For 9 crystals that contain titanium, the formation energy and density of states at the Fermi level were calculated with PBEsol, using VASP, and are collected in the table below. Note on the mass column: these values follow from the formulas and are not calculated results.

| crystal | formation energy (eV/atom) | mean atomic mass (u) | DOS at the Fermi level (states/eV per atom) |
|---|---|---|---|
| Ti4In2CO (P-3m1) | -1.101 | 56.14 | 0.540 |
| Ti4In2BO (P-3m1) | -0.936 | 55.99 | 0.568 |
| ZrTi2Co2 (I4/mmm) | 0.018 | 60.96 | 1.408 |
| La2TiAlS6 (P4/mmm) | -1.554 | 54.50 | 0.432 |
| ScTi4AlN2 (P-6m2) | -1.143 | 36.43 | 0.743 |
| TiCu (R-3m) | 0.106 | 55.71 | 1.135 |
| LiTiO2 (R-3m) | -2.739 | 21.70 | 0.377 |
| Ti4In2NO (P-3m1) | -1.333 | 56.39 | 0.713 |
| Ba2TiNbSe6 (P-3m1) | -1.429 | 88.93 | 0.139 |

As a tendency, a higher formation energy goes with a higher density of states at the Fermi level. A few crystals may depart from it. An exception can be seen in Ti4In2CO and Ti4In2NO. With a formation energy of -1.101 eV/atom against -1.333 eV/atom, Ti4In2CO has the higher formation energy, and still its density of states at the Fermi level is lower: 0.540 states/eV per atom against 0.713 states/eV per atom for Ti4In2NO. Of the crystals in the table, ZrTi2Co2 has the highest density of states at the Fermi level (1.408 states/eV per atom) and Ba2TiNbSe6 has the lowest density of states at the Fermi level (0.139 states/eV per atom).